The table below lists defect formation energy and density of states near the Fermi level for 7 point defects in crystals that contain lithium. These are calculated values, obtained with PBEsol using CP2K.

```
crystal     crystal structure                                        defect  defect formation energy (eV)  DOS within 0.4 eV of the Fermi level (states/eV per atom)
LiFeP                  P4/nmm                   P vacancy, cell of 23 atoms                          3.88                                                       0.50
Li                        fcc              B interstitial, cell of 37 atoms                          1.93                                                       0.45
Li3Cd                   Fm-3m           Li-on-Cd antisite, cell of 32 atoms                          0.07                                                       0.42
Li2ZnPd4Sn               R-3m           Pd-on-Zn antisite, cell of 32 atoms                          1.31                                                       0.37
Li7Sn2                   Cmmm  Sn vacancy (next to 14 Li), cell of 35 atoms                          0.91                                                       0.21
Li3Ga2                   R-3m           Li-on-Ga antisite, cell of 35 atoms                          1.34                                                       0.21
LiMgSb           half-Heusler                  Sb vacancy, cell of 23 atoms                          2.22                                                       0.18
```

I could not see any consistent connection between the densities of states near the Fermi level and the defect formation energies in this set.

All defects here are neutral. Their energies refer to atoms exchanged with the pure elements.